Below you will find 14 films that contain cobalt, each with its density of states near the Fermi level and work function. These numbers were calculated, not measured: the method is r2SCAN+rVV10, and the program is VASP 6.6.1. The crystal structures themselves come from an earlier relaxation with PBEsol, a separate method.

| crystal | crystal structure | film | DOS within 0.2 eV of the Fermi level (states/eV per atom) | work function (eV) |
|---|---|---|---|---|
| CoNiSi4(100) | C2/m | 12.3 Å | 0.239 | 5.1 |
| CoPtO2(11-20) | R-3m | 5.6 Å | 0.369 | 5.0 |
| CoNi2PtSi4(100) | P2_1/m | 7.7 Å | 0.402 | 5.2 |
| CoNi2RuSi4(110) | – | 8 Å, Co at the surface | 0.460 | 5.1 |
| AlCo(110) | – | 10 Å, Al at the surface | 0.542 | 5.0 |
| TiAlCoCu(110) | P4mm | 7.9 Å | 0.618 | 4.4 |
| MnCdCoSi(110) | P4mm | 7.8 Å | 0.622 | 4.6 |
| AlCoCuW(110) | P4mm | 3.9 Å | 0.642 | 4.5 |
| Th2CoPt(001) | – | 8 Å, Pt at the surface | 0.684 | 3.6 |
| Fe4Co(001) | I4/mmm | 14.1 Å | 0.692 | 3.9 |
| Al2CoRu(110) | P4/mmm | 10.3 Å | 0.693 | 4.9 |
| ThCo(001) | – | 8 Å, Co at the surface | 0.871 | 3.4 |
| Ti2Al3Co5(110) | – | 10 Å, Ti at the surface | 0.937 | 4.9 |
| CoNi(11-20) | R-3m | 7.3 Å | 1.006 | 4.4 |

There is a tendency here: a higher density of states near the Fermi level usually goes along with a smaller work function. Here is one case that does not fit: the density of states near the Fermi level is 0.693 states/eV per atom for Al2CoRu(110) and 0.618 states/eV per atom for TiAlCoCu(110), while the work function is 4.9 eV for Al2CoRu(110) and 4.4 eV for TiAlCoCu(110), so Al2CoRu(110) has the larger work function of the two. On average, the work function is 5.0 eV for the 4 crystals that contain silicon and 4.4 eV for the remaining ones.